Mean nearest-neighbour distance and minimum direct gap across crystals that contain sulfur, computed values

This report covers 7 crystals that contain sulfur. Their mean nearest-neighbour distance and minimum direct gap were obtained from PBEsol+D3(BJ)-ATM calculations carried out with the unnamed code.

```json
[
  {"crystal": "BeS", "structure": "zinc blende", "mean nearest-neighbour distance (Å)": 2.0793, "minimum direct gap (eV)": 5.6},
  {"crystal": "WMoSe2S2", "structure": "P-6m2", "mean nearest-neighbour distance (Å)": 2.4479, "minimum direct gap (eV)": 1.3},
  {"crystal": "Hf4Se3S5", "structure": "Cm", "mean nearest-neighbour distance (Å)": 2.5423, "minimum direct gap (eV)": 0.5},
  {"crystal": "WSeS", "structure": "R3m", "mean nearest-neighbour distance (Å)": 2.4327, "minimum direct gap (eV)": 1.9},
  {"crystal": "MgS", "structure": "rock salt", "mean nearest-neighbour distance (Å)": 2.5639, "minimum direct gap (eV)": 3.9},
  {"crystal": "AlGaIn2S6", "structure": "P-6m2", "mean nearest-neighbour distance (Å)": 2.4097, "minimum direct gap (eV)": 0.5},
  {"crystal": "GaInS2", "structure": "P-6m2", "mean nearest-neighbour distance (Å)": 2.4145, "minimum direct gap (eV)": 1.1}
]
```

For this set of crystals there is no obvious connection between the minimum direct gap and the mean nearest-neighbour distance.